For 8 crystals of space group P-31c, the density, mean nearest-neighbour distance and band gap were calculated with PBEsol using Quantum ESPRESSO. The results are collected in the following table.

| crystal | density (g/cm³) | mean nearest-neighbour distance (Å) | band gap (eV) |
|---|---|---|---|
| Na3CrF6 | 2.84 | 2.02 | 2.4 |
| Na3CrCl6 | 2.31 | 2.47 | 1.8 |
| Na3CrBr6 | 3.52 | 2.63 | 1.6 |
| Na3CrI6 | 4.13 | 2.85 | 1.4 |
| W3O | 17.58 | 2.19 | 0.0 |
| Mo3O | 9.68 | 2.15 | 0.0 |
| Ge6O | 6.47 | 2.33 | 0.0 |
| Sn6O | 7.50 | 2.48 | 0.0 |

The 4 crystals that contain chromium have a mean band gap of 1.8 eV, compared with 0.0 eV for the remaining ones. Across the table, the density tends to decrease as the band gap increases, though not in every case. One departure from the trend concerns Na3CrF6 and Na3CrCl6. With a band gap of 2.4 eV, Na3CrF6 lies above Na3CrCl6 at 1.8 eV, but its density, 2.84 g/cm³, is higher than that of Na3CrCl6, 2.31 g/cm³.